The following 18 crystals of space group Immm are listed with their maximum atomic spin moment, degree of spin polarisation near the Fermi level and density of states near the Fermi level, as calculated with r2SCAN in the program VASP 6.6.1. The geometries come from an earlier relaxation with PBEsol. Mean atomic masses are given for reference. They follow from the chemical formulas and are not results of the calculations.

| crystal | max. spin moment of an atom (μB) | mean atomic mass (u) | degree of spin polarisation (%) | DOS within 0.2 eV of the Fermi level (states/eV per atom) |
|---|---|---|---|---|
| Mn3B4 | 2.373 | 30 | 1.76 | 0.3 |
| Mn3P4 | 3.934 | 41 | 3.32 | 0.5 |
| Zr2Ti2CrN5 | 2.869 | 40 | 4.15 | 0.3 |
| Ti2CrN3 | 2.519 | 32 | 13.75 | 0.3 |
| Mn3Ga4 | 3.564 | 63 | 14.51 | 0.4 |
| MnFe2Co | 2.942 | 56 | 18.78 | 0.8 |
| In4Mo | 1.626 | 111 | 23.25 | 0.3 |
| Fe3Co | 2.757 | 57 | 29.40 | 0.3 |
| Zr2VN3 | 1.940 | 46 | 30.31 | 0.3 |
| Mn3Al4 | 3.289 | 39 | 30.44 | 0.4 |
| BaY2MnO5 | 4.269 | 50 | 30.57 | 0.2 |
| CoCuAg2Sn2 | 1.391 | 96 | 34.86 | 0.5 |
| Co2NiCu2 | 1.829 | 61 | 56.55 | 0.7 |
| Co4Ni | 1.892 | 59 | 70.37 | 0.9 |
| Ni2Pt | 0.829 | 104 | 74.57 | 1.1 |
| Co2Pd | 1.977 | 75 | 75.65 | 1.0 |
| Ni2Pd | 0.839 | 75 | 79.37 | 1.3 |
| CrGe2Se3 | 3.807 | 72 | 99.54 | 0.2 |

The degree of spin polarisation near the Fermi level generally follows the mean atomic mass. A higher mean atomic mass usually comes with a higher degree of spin polarisation near the Fermi level, though not in every case. One counterexample is In4Mo, whose mean atomic mass of 111 u is higher than that of Co4Ni (59 u), although its degree of spin polarisation near the Fermi level, 23.25 %, is lower than the 70.37 % of Co4Ni. Of the crystals listed, 4 contain nickel. Their mean degree of spin polarisation near the Fermi level is 70.22 %, while that of the others is 29.31 %.